Values of minimum optical phonon frequency, formation energy and mean nearest-neighbour distance for a set of crystals of four elements

Below are the minimum optical phonon frequency, formation energy and mean nearest-neighbour distance of 18 crystals of four elements. None of these numbers comes from experiment. They were all calculated in SevenNet 0.13.0 at the SevenNet-l3i5 level.

```
crystal             min. optical phonon at Γ (cm⁻¹)  formation energy (eV/atom)  mean nearest-neighbour distance (Å)
Ba2SrZr3O9 (Amm2)                                25                      -3.219                                2.249
LaLuAl2O6 (P-3m1)                                84                      -3.181                                1.951
LaScNb2O8 (C2)                                   91                      -2.991                                1.977
YAl2GaO6 (R3)                                   168                      -2.781                                1.942
SrTaNO2 (P4mm)                                   94                      -2.361                                2.119
Mg2ZnCuO4 (R3m)                                -125                      -1.740                                2.128
TaTlPb2O6 (Fm-3m)                              -188                      -1.545                                2.208
HfTiTa2N4 (P2/m)                                -87                      -1.369                                2.185
CsKSn2Br6 (P4/mmm)                              -37                      -1.282                                3.165
Ba4Co2P3Cl3 (C2/m)                               22                      -1.277                                2.623
NiPtSiGe (P2_1/m)                                66                      -0.513                                2.373
NiIrRu2Si8 (R3m)                                 51                      -0.420                                2.401
TiTaNb3Ru5 (Pm)                                  29                      -0.345                                2.640
NiPt2IrGe2 (P-4m2)                               34                      -0.315                                2.465
In6SbAs2P3 (P-4m2)                               37                      -0.208                                2.639
MgBeGe2As4 (I-4)                                 58                      -0.201                                2.376
Ni2CuAuSn4 (P2/m)                                38                      -0.186                                2.607
Zr4Ti4Ag3Au (I4mm)                               38                      -0.163                                2.874
```

A rough rule holds in this set. A higher formation energy tends to come with a larger mean nearest-neighbour distance. Treat it as a tendency only. Here is a case that breaks the rule. MgBeGe2As4 has a formation energy of -0.201 eV/atom, CsKSn2Br6 one of -1.282 eV/atom. So the formation energy is higher for MgBeGe2As4. Its mean nearest-neighbour distance is 2.376 Å, though, and that is smaller than 3.165 Å for CsKSn2Br6. Look at the 7 crystals that contain oxygen. On average their formation energy is -2.545 eV/atom. For all the others it is -0.571 eV/atom. Phonon frequencies should be real. Where the table shows a negative value, the frequency is in fact imaginary. That is the sign of a structure that is not stable in this form. Not all of these crystals may be possible to make. Calculations of this kind do not show it, and some exist only on paper.